Calculated density and mean nearest-neighbour distance for elemental crystals

This entry records density and mean nearest-neighbour distance for 11 elemental crystals. None of the values are measured: each comes from a MACE-MPA-0 calculation in MACE.

```
crystal  structure  density (g/cm³)  mean nearest-neighbour distance (Å)
Hf          P6/mmm            13.30                                 2.96
Bi             bcc            11.06                                 3.44
Pb             bcc            10.93                                 3.45
Mo            Ibam             9.83                                 2.56
Mo          P6/mmm             9.79                                 2.55
Bi            R-3m             9.39                                 3.09
Ni             bcc             8.93                                 2.42
Sn             bcc             7.21                                 3.29
La             bcc             5.98                                 3.69
Ti          P6/mmm             4.67                                 2.70
Ca             bcc             1.59                                 3.79
```

Sorting by density does not bring the mean nearest-neighbour distance into any recognisable order here. Of the crystals listed, Ca has the largest mean nearest-neighbour distance, at 3.79 Å, whilst Ni has the smallest, at 2.42 Å.